Table of volumes per atom for crystals of the CdI2 type that contain germanium

Calculations with PBE, performed in VASP, provide the volumes per atom of the 6 crystals of the CdI2 type that contain germanium tabulated below. The mean atomic mass is obtained from the formula of each compound and is therefore not an outcome of the calculations.

```
crystal  mean atomic mass (u)  volume per atom (Å³)
In2Ge                     101                 25.00
Ge2Sb                      89                 23.04
SiGe2                      58                 19.04
Ge2As                      73                 20.18
Ge2Sn                      88                 22.71
Ge2N                       53                 15.41
```

The volume per atom ranges from 15.41 Å³ for Ge2N to 25.00 Å³ for In2Ge. When the rows are arranged by mean atomic mass, the values of volume per atom are found in the same order throughout, with no exception.